Computed lattice parameter b and volume per atom across crystals of space group Pnnm that contain silicon

Calculations with PBEsol in VASP 6.6.1 gave the lattice parameter b and volume per atom shown here. The set covers 9 crystals of space group Pnnm that contain silicon.

| crystal | b (Å) | volume per atom (Å³) |
|---|---|---|
| Pt2Si | 7.30 | 14.9 |
| SiGe | 6.74 | 21.2 |
| SiN | 7.23 | 12.6 |
| MgSi2B2 | 7.11 | 13.6 |
| SiSn | 7.26 | 26.7 |
| Al2SiO5 | 7.92 | 10.8 |
| PtSi2 | 6.02 | 15.8 |
| SiC | 5.55 | 10.8 |
| Pd2Si | 7.33 | 14.5 |

The lattice parameter b hardly separates Pt2Si (7.30 Å) from SiSn (7.26 Å). The volume per atom does, at 14.9 Å³ and 26.7 Å³. No clear trend links the volume per atom to the lattice parameter b here.